Computed density of states near the Fermi level and work function of films with (110) faces

This table covers 11 films with (110) faces. For each crystal it gives density of states near the Fermi level and work function, as calculated with rev-vdW-DF2 in VASP. The crystal structures had been relaxed beforehand with r2SCAN.

```
crystal,crystal structure,film,DOS within 0.2 eV of the Fermi level (states/eV per atom),work function (eV)
LaSe(110),rock salt,10.6 Å,0.902,2.837
Zr2AsN(110),P4/mmm,10.1 Å,0.476,4.004
TiNbC2(110),P4/mmm,8.8 Å,0.259,4.153
ZrAg(110),P4/nmm,7.3 Å,0.970,4.287
Hf2TiC3(110),I4/mmm,9.1 Å,0.167,4.306
Ti2CuRu(110),P4/mmm,8.6 Å,0.963,4.477
TiTaRu2(110),P4/mmm,4.3 Å,0.829,4.586
Nb2Mo3(110),I4/mmm,9.0 Å,0.811,4.646
NbAlRu2(110),Heusler,8.7 Å,0.586,4.710
GaSnTe2(110),P4/mmm,9.1 Å,0.406,4.870
PdPt(110),P4/mmm,13.6 Å,1.900,5.697
```

The density of states near the Fermi level is highest for PdPt(110) (1.900 states/eV per atom). It is lowest for Hf2TiC3(110) (0.167 states/eV per atom). No clear link between the density of states near the Fermi level and the work function appears in these data.